Listed below are the density of states near the Fermi level and density of 11 crystals that contain nitrogen, as calculated using LDA and the CP2K 2026.2 code.

| crystal | structure | DOS within 0.2 eV of the Fermi level (states/eV per atom) | density (g/cm³) |
|---|---|---|---|
| TiN | rock salt | 0.39 | 5.7 |
| In3As2N | P3m1 | 0.13 | 6.1 |
| In2B2AsN3 | P-6m2 | 0.29 | 5.9 |
| TiN | R3m | 0.20 | 5.6 |
| In4As3N | P-43m | 0.09 | 6.0 |
| Ga3InAsN3 | Cm | 0.07 | 6.3 |
| VCrMo2N4 | P-6m2 | 0.45 | 8.3 |
| In3AsPN | P3m1 | 0.12 | 5.8 |
| Ti4CN3 | Cmmm | 0.34 | 5.5 |
| Sn2NClF4 | Pmmm | 0.65 | 3.8 |
| ZrTi3N4 | Cmmm | 0.40 | 6.2 |

In the present data, the density of states near the Fermi level gives no reliable indication of the density. The highest density in the table is that of VCrMo2N4, at 8.3 g/cm³, whereas Sn2NClF4, at 3.8 g/cm³, has the lowest. Some of the crystals considered here exist only on paper, and calculations of this type cannot show whether all of them can be made.